Calculated Young's modulus, minimum optical phonon frequency and band gap of crystals that contain fluorine

The entries in the table are the Young's modulus, minimum optical phonon frequency and band gap of 7 crystals that contain fluorine, computed with PBE+D3(BJ) in VASP 6.6.1.

```
crystal         Young's modulus (GPa)  min. optical phonon at Γ (cm⁻¹)  band gap (eV)
AlOF (Pmmn)                    133.75                              218            5.6
TaF5 (I4/m)                     44.40                              −83            5.0
ZrHfCl4F4 (P2)                  14.43                               30            4.0
TaPF8 (Cmmm)                    16.65                             −241            2.5
BiF5 (I4/m)                     36.53                               97            1.9
MoAsF (R3m)                     78.97                              185            1.1
CuAuO4F2 (C2)                   35.93                               81            0.5
```

The minimum optical phonon frequency ranges from −241 cm⁻¹ for TaPF8 to 218 cm⁻¹ for AlOF. On the whole, the Young's modulus is higher where the minimum optical phonon frequency is higher. An exception is found in CuAuO4F2 and TaF5, where the crystal with the higher minimum optical phonon frequency, CuAuO4F2 (81 cm⁻¹ against −83 cm⁻¹), has the lower Young's modulus, 35.93 GPa against 44.40 GPa. In the table, imaginary phonon frequencies are listed as negative numbers. Where one appears, the structure cannot be considered stable in this form.